The table lists band gap and mean nearest-neighbour distance for 8 films with (100) faces that contain oxygen, calculated with PBEsol in VASP 6.6.1.

```
crystal         crystal structure    film  band gap (eV)  mean nearest-neighbour distance (Å)
Sr2LiReO6(100)               I4/m   8.3 Å            0.5                                1.947
Bi2Se2O(100)               P4/nmm   4.0 Å            1.0                                2.450
TiWO4(100)                 Pmn2_1   7.1 Å            0.0                                1.878
VRuO4(100)                   Cmmm   6.5 Å            0.0                                1.853
MoO2(100)                P4_2/mnm  11.5 Å            0.0                                1.936
CsCNO(100)                   Pnma  11.7 Å            4.4                                1.670
Sr2TiSnO6(100)               I4/m  11.2 Å            2.7                                2.046
ZrGeO4(100)                  Cmmm   9.8 Å            0.6                                1.907
```

Mean nearest-neighbour distance and band gap show no clear relation in this table.